## Table of substitution energy, change in volume per atom and distance to the site's neighbours for antimony-doped crystals

In this experiment the substitution energy, change in volume per atom and distance to the site's neighbours of 9 antimony-doped crystals were computed with r2SCAN, and VASP 6.6.1 was used for all runs. The table collects the results.

| crystal | crystal structure | defect | substitution energy (eV) | change in volume (%) | mean distance to neighbours (Å) |
|---|---|---|---|---|---|
| Ba2HfTiO6 | Amm2 | Sb-doped, cell of 40 atoms | 6.68 | 1.407 | 2.1024 |
| VRuCN | P3m1 | Sb-doped, cell of 32 atoms | 7.44 | 3.309 | 2.1669 |
| CoNi3Si8 | I4/mmm | Sb-doped, cell of 24 atoms | 2.24 | 4.458 | 2.4375 |
| CoNi3Si2 | Pmc2_1 | Sb-doped, cell of 24 atoms | 2.20 | 3.980 | 2.5120 |
| Hf2Sn2TeS7 | Cm | Sb-doped, cell of 24 atoms | 4.42 | 0.698 | 2.6177 |
| InAuTe2 | R3m | Sb-doped, cell of 28 atoms | 0.18 | 0.285 | 2.6392 |
| CdHg2Te3 | P3m1 | Sb-doped, cell of 24 atoms | 1.08 | -0.664 | 2.7451 |
| ZnCd5Te5Se | P3m1 | Sb-doped, cell of 36 atoms | 1.72 | -0.263 | 2.7639 |
| AlRu | CsCl type | Sb-doped, cell of 32 atoms | 1.58 | 2.127 | 2.7840 |

In most pairs of crystals, the one with the higher substitution energy has the smaller distance to the site's neighbours. The tendency does not hold for Sb-doped ZnCd5Te5Se compared with Sb-doped InAuTe2. With 1.72 eV its substitution energy is higher than the 0.18 eV of Sb-doped InAuTe2, while its distance to the site's neighbours of 2.7639 Å is larger than 2.6392 Å. If only the 4 crystals that contain tellurium are taken, the mean substitution energy is 1.85 eV. For the crystals that remain it is 4.03 eV. All defects considered here are neutral. Their energies refer to atoms exchanged with the pure elements.